The density of states near the Fermi level, Poisson's ratio and shear modulus of elemental crystals

Below, 16 elemental crystals are compared by their density of states near the Fermi level, Poisson's ratio and shear modulus, each calculated with PBEsol as implemented in VASP.

```
crystal,DOS within 0.2 eV of the Fermi level (states/eV per atom),Poisson's ratio,shear modulus (GPa)
Be (fcc),0.090,0.1456,112.6
As (R-3m),0.423,0.2208,38.8
Fe (fcc),1.636,0.2383,188.8
Ge (I4_1/amd),0.390,0.2766,41.8
Mg (R-3m),0.394,0.2771,19.8
Ir (R-3m),1.060,0.2880,191.8
Rh (R-3m),1.487,0.2966,139.1
W (Pm-3n),0.299,0.3035,145.2
Sn (P6/mmm),0.490,0.3178,23.3
Sb (bcc),0.600,0.3300,27.2
Cu (P6_3/mmc),0.306,0.3457,57.2
Rb (I4/mmm),0.884,0.3547,1.0
Pb (diamond),0.276,0.3684,8.9
Sn (Cmmm),0.546,0.3836,13.8
Tl (bcc),0.446,0.4024,7.6
S (Pm-3m),0.440,0.4098,18.8
```

The highest shear modulus in the table belongs to Ir (191.8 GPa), and the lowest to Rb (1.0 GPa). Looking down the table, the crystals with a higher Poisson's ratio mostly show a lower shear modulus. Still, there are departures from the trend, such as W and As. Here W has the higher Poisson's ratio, at 0.3035 against 0.2208, while its shear modulus is higher, at 145.2 GPa against 38.8 GPa.